The table collects the calculated mean nearest-neighbour distance, formation energy, band gap and density of states near the Fermi level of 7 crystals of space group I-42m, obtained with r2SCAN as implemented in VASP.

| crystal | mean nearest-neighbour distance (Å) | formation energy (eV/atom) | band gap (eV) | DOS within 0.2 eV of the Fermi level (states/eV per atom) |
|---|---|---|---|---|
| SrCaNb2O6 | 2.134 | −3.1048 | 0.0 | 0.28 |
| Au3PTe4 | 2.635 | 0.0589 | 0.0 | 0.28 |
| SrLaZr2O6 | 2.203 | −3.5546 | 0.0 | 0.36 |
| BaCaRu2O6 | 2.111 | −2.0343 | 0.0 | 0.28 |
| Cu2HgSbS4 | 2.367 | −0.2225 | 0.0 | 0.40 |
| Cu3SbTe4 | 2.596 | −0.0992 | 0.0 | 0.30 |
| Cu3SbSe4 | 2.426 | −0.2402 | 0.0 | 0.25 |

The highest formation energy in the table is found for Au3PTe4 (0.0589 eV/atom), and the lowest formation energy for SrLaZr2O6 (−3.5546 eV/atom). Crystals with a larger mean nearest-neighbour distance tend to have a higher formation energy as well. One deviation is seen for SrLaZr2O6 compared with BaCaRu2O6: the mean nearest-neighbour distance is larger for SrLaZr2O6 (2.203 Å) than for BaCaRu2O6 (2.111 Å), whereas the formation energy of SrLaZr2O6 (−3.5546 eV/atom) is lower than that of BaCaRu2O6 (−2.0343 eV/atom). The 3 crystals that contain oxygen have a mean formation energy of −2.8979 eV/atom, compared with −0.1258 eV/atom for the remaining crystals.